Elastic constant C33, elastic constant C13 and minimum optical phonon frequency in a set of crystals that contain lutetium

The table below lists elastic constant C33, elastic constant C13 and minimum optical phonon frequency for 7 crystals that contain lutetium, calculated with MACE-MPA-0 in MACE. The mean atomic mass needs no calculation, since it follows from the formula of each crystal.

| crystal | structure | C33 (GPa) | mean atomic mass (u) | C13 (GPa) | min. optical phonon at Γ (cm⁻¹) |
|---|---|---|---|---|---|
| LuYAu6 | R-3m | 156 | 180.71 | 71.72 | 27.9 |
| LuYBiSb | R3m | 84 | 148.65 | 41.76 | 90.8 |
| LuInN2 | P4/mmm | 327 | 79.45 | 99.64 | 108.3 |
| NaLu2CuO4 | I-4m2 | 103 | 62.56 | 74.68 | 55.0 |
| LuSc2N3 | P-3m1 | 429 | 51.15 | 85.48 | 140.5 |
| LuGa3O6 | R3 | 252 | 48.01 | 105.65 | 127.8 |
| LuSc3O6 | R3 | 236 | 40.58 | 97.69 | 152.8 |

Broadly, a higher elastic constant C13 comes with a higher elastic constant C33 in this table, although the pattern is not strict. The tendency does not hold for LuGa3O6 and LuSc2N3. Although LuGa3O6 has the higher elastic constant C13, 105.65 GPa compared with 85.48 GPa, its elastic constant C33 of 252 GPa is lower than the 429 GPa of LuSc2N3. The elastic constant C33 is highest for LuSc2N3, with 429 GPa, and lowest for LuYBiSb, with 84 GPa.